## Mean nearest-neighbour distance and band gap of crystals that contain oxygen

Below are 12 crystals that contain oxygen with their mean nearest-neighbour distance and band gap. The values come from calculations with TM, run in VASP. The mean atomic mass comes from the formula, not from the calculations.

| crystal | structure | mean nearest-neighbour distance (Å) | mean atomic mass (u) | band gap (eV) |
|---|---|---|---|---|
| Ta2O5 | C2/c | 1.89 | 63 | 3.3 |
| SrNi2O6 | P-31m | 1.91 | 33 | 0.0 |
| TlCuO2 | P6_3/mmc | 1.94 | 75 | 0.0 |
| CuPdO2 | R-3m | 1.96 | 50 | 0.0 |
| MgO | wurtzite | 1.97 | 20 | 3.4 |
| TiSnO4 | I4_1md | 1.98 | 38 | 1.8 |
| LuAl2InO6 | P4/mmm | 1.98 | 44 | 0.0 |
| HfO2 | P4_2/nmc | 2.06 | 70 | 4.6 |
| ZrHf3O8 | Amm2 | 2.06 | 63 | 4.5 |
| ZnO | rock salt | 2.15 | 41 | 0.8 |
| ZrTiPb2O6 | P4/mmm | 2.15 | 65 | 1.7 |
| LaSnO | P4/nmm | 2.61 | 91 | 0.0 |

No clear tendency connects the band gap with the mean nearest-neighbour distance in these crystals.